For this exercise we computed the density and Fermi velocity of 10 crystals of three elements with revTPSS, using VASP 6.6.1, and collected the results in the following table. The mean atomic mass is included for comparison. It follows from the formula rather than from any calculation.

| crystal | density (g/cm³) | mean Fermi velocity (×10⁵ m/s) | mean atomic mass (u) |
|---|---|---|---|
| AgIrW2 (Pmm2) | 18.4 | 4.030 | 167 |
| ZrWN2 (P-6m2) | 11.5 | 2.852 | 76 |
| VWC2 (Pmm2) | 11.0 | 3.070 | 65 |
| ZrHfN2 (P4/mmm) | 10.5 | 10.051 | 74 |
| NbMoN2 (P-3m1) | 8.6 | 5.919 | 54 |
| LiGa2Pd (Heusler) | 7.5 | 10.849 | 63 |
| MgPdSb (half-Heusler) | 6.8 | 8.336 | 84 |
| NbNiSi (half-Heusler) | 6.7 | 3.281 | 60 |
| Li2InAg (F-43m) | 5.8 | 10.504 | 59 |
| CdSiN2 (R-3m) | 4.5 | 2.404 | 42 |

As a rule, though not without exceptions, the crystals whose mean atomic mass is higher are also those whose density is higher. Not every pair follows the trend. Compare MgPdSb and VWC2: the mean atomic mass is 84 u for MgPdSb and 65 u for VWC2, while the density is 6.8 g/cm³ and 11.0 g/cm³, so here the density is lower for the crystal whose mean atomic mass is higher. The lower density of MgPdSb comes from how much room its atoms occupy, not from their mass: they are in fact heavier than those of VWC2, but the volume per atom of 20.6 Å³ exceeds the 9.8 Å³ of VWC2 by enough to reverse the order. Grouping the crystals gives the following means for the density: 13.6 g/cm³ for the 3 that contain tungsten, and 7.2 g/cm³ for the remainder. The density ranges from 4.5 g/cm³ for CdSiN2 up to 18.4 g/cm³ for AgIrW2.